**Table of formation energy, density and mean nearest-neighbour distance for crystals that contain indium**

The table lists the calculated formation energy, density and mean nearest-neighbour distance of 21 crystals that contain indium, obtained with MACE-MPA-0 in MACE 0.3.16.

```
crystal,formation energy (eV/atom),density (g/cm³),mean nearest-neighbour distance (Å)
TaInO4 (P-4m2),-2.38,8.6,2.0372
InSb (WC type),0.11,7.1,3.3729
GaInO3 (R3c),-1.83,6.8,1.9973
InAgSi2O6 (I-42m),-1.79,6.5,1.9410
Ga2In4Sb3As3 (Amm2),0.01,6.5,2.7623
GaInN2 (Pmc2_1),-0.23,6.4,2.0197
Y3Sc2InN6 (C2/m),-1.42,5.7,2.3123
InCuSe2 (Amm2),-0.39,5.5,2.5043
YSc3InN5 (Imm2),-1.43,5.4,2.2793
ScInCu2O4 (P2/m),-1.87,5.3,1.9309
GaIn2As3 (Imm2),-0.27,5.2,2.5631
In6As5P (Pm),-0.24,5.2,2.6454
In6As5P (P3m1),-0.25,5.2,2.6549
GaIn5As4P2 (Pm),-0.25,5.0,2.5812
Al2Ga3InSb4As2 (Cm),-0.21,4.9,2.5894
Al2GaIn2As5 (C2),-0.35,4.7,2.5196
Al2GaInSbAs3 (Amm2),-0.32,4.6,2.5224
AlIn3As2P2 (Cmm2),-0.31,4.6,2.5007
Al4InSb4As (R3m),-0.18,4.4,2.6448
Mg2InPO2 (I4/mmm),-1.62,4.3,2.1982
AlGa3In4P8 (P3m1),-0.33,4.1,2.4430
```

As a tendency, a larger mean nearest-neighbour distance is found together with a higher formation energy. GaInN2 runs against this tendency: its formation energy is higher than that of Al2GaIn2As5 (-0.23 eV/atom vs. -0.35 eV/atom), but its mean nearest-neighbour distance is smaller (2.0197 Å vs. 2.5196 Å).

The formation energy is highest for InSb (0.11 eV/atom) and lowest for TaInO4 (-2.38 eV/atom). The mean formation energy is -1.90 eV/atom for the 5 crystals that contain oxygen and -0.38 eV/atom for the others.